Computed ionisation energy and minimum direct gap of films that contain lithium

Calculated ionisation energy and minimum direct gap of 8 films that contain lithium are collected in the table. All values were obtained with MS2 in GPAW. The calculations start from structures previously relaxed with PBEsol.

```
crystal         crystal structure                    film  ionisation energy (eV)  minimum direct gap (eV)
CsLi2Cl3(110)                Cmcm                  14.6 Å                     7.2                     6.10
Li2BrCl(11-20)               P3m1                  16.0 Å                     7.5                     5.98
LiBr(11-20)                     –  8 Å, Br at the surface                     7.5                     5.82
Li2BrF(11-20)                   –   8 Å, F at the surface                     6.6                     5.46
Li2IBr(11-20)                   –   8 Å, I at the surface                     7.0                     5.31
NaLi2H3(10-10)              P-3m1                  13.1 Å                     4.4                     3.41
LiAgCl2(110)               P4/mmm                  13.3 Å                     4.9                     3.18
KNaLi2Te2(110)               Pmma                   9.3 Å                     4.4                     2.53
```

The minimum direct gap spans from 2.53 eV for KNaLi2Te2(110) to 6.10 eV for CsLi2Cl3(110). Crystals with a larger minimum direct gap tend to have a higher ionisation energy as well. The trend does not hold for CsLi2Cl3(110) and LiBr(11-20). Although the minimum direct gap of CsLi2Cl3(110) is larger (6.10 eV compared with 5.82 eV), its ionisation energy is lower, at 7.2 eV against 7.5 eV. The mean minimum direct gap is 5.64 eV among the 4 crystals that contain bromine and 3.80 eV among the rest.